The ionisation energy and band gap of 8 films that contain cadmium were computed at the PBEsol level with GPAW. The table below gives the results.

```
crystal	crystal structure	film	ionisation energy (eV)	band gap (eV)
Cd2TeSe(100)	P4/nmm	8.3 Å	4.723	0.85
Na2CdSnSe4(010)	C2/m	9.9 Å	4.855	0.48
CdS(10-10)	NiAs type	13.2 Å	5.752	0.61
CdF2(110)	fluorite	21.0 Å	7.360	2.75
CdZnS2(11-20)	–	8 Å, S at the surface	6.203	2.17
MgCdSnO4(010)	–	10 Å, Mg at the surface	6.556	1.35
Cd3SeS2(110)	Cmc2_1	6.3 Å	6.011	1.95
Cd5Se2S3(110)	–	10 Å, Se at the surface	5.692	1.34
```

CdF2(110) had the highest ionisation energy, at 7.360 eV, and Cd2TeSe(100) the lowest, at 4.723 eV. The band gap mostly rose with the ionisation energy across the table. Na2CdSnSe4(010) (ionisation energy 4.855 eV, band gap 0.48 eV) and Cd2TeSe(100) (ionisation energy 4.723 eV, band gap 0.85 eV) did not fit: the crystal with the higher ionisation energy had the smaller band gap. Averaged over the 4 crystals that contain selenium, the ionisation energy was 5.320 eV, against 6.468 eV for the rest.